The table lists the minimum direct gaps of 14 crystals that contain nitrogen, calculated with revPBE in SIESTA. The crystal structures come from an earlier relaxation with PBEsol. The mean atomic mass follows directly from each formula.

<table>
<tr><th>crystal</th><th>structure</th><th>mean atomic mass (u)</th><th>minimum direct gap (eV)</th></tr>
<tr><td>AlB2N3</td><td>Cm</td><td>15</td><td>4.867</td></tr>
<tr><td>B2PN</td><td>P3m1</td><td>17</td><td>1.038</td></tr>
<tr><td>Si3N4</td><td>I-43d</td><td>20</td><td>4.252</td></tr>
<tr><td>NaLiAsPN4</td><td>I-4</td><td>24</td><td>4.350</td></tr>
<tr><td>ScAlN2</td><td>C2/m</td><td>25</td><td>1.744</td></tr>
<tr><td>GaAl3N4</td><td>P3m1</td><td>26</td><td>3.538</td></tr>
<tr><td>YScAl2N4</td><td>R-3m</td><td>30</td><td>1.610</td></tr>
<tr><td>GaAlN2</td><td>P3m1</td><td>31</td><td>3.070</td></tr>
<tr><td>Al3InN4</td><td>P3m1</td><td>31</td><td>1.596</td></tr>
<tr><td>Sc3GaN4</td><td>R-3m</td><td>33</td><td>1.147</td></tr>
<tr><td>Ge3N4</td><td>P6_3/m</td><td>39</td><td>2.288</td></tr>
<tr><td>Ga4InBN6</td><td>Cm</td><td>41</td><td>1.574</td></tr>
<tr><td>InAlN2</td><td>P3m1</td><td>42</td><td>0.866</td></tr>
<tr><td>HfGe2N4</td><td>R3m</td><td>54</td><td>1.034</td></tr>
</table>

A larger minimum direct gap tends to go with a lower mean atomic mass. GaAlN2 and B2PN run against this: GaAlN2 has the larger minimum direct gap (3.070 eV against 1.038 eV), yet its mean atomic mass is higher (31 u against 17 u). Averaged over the 3 crystals that contain indium, the minimum direct gap is 1.345 eV, against 2.631 eV for the others.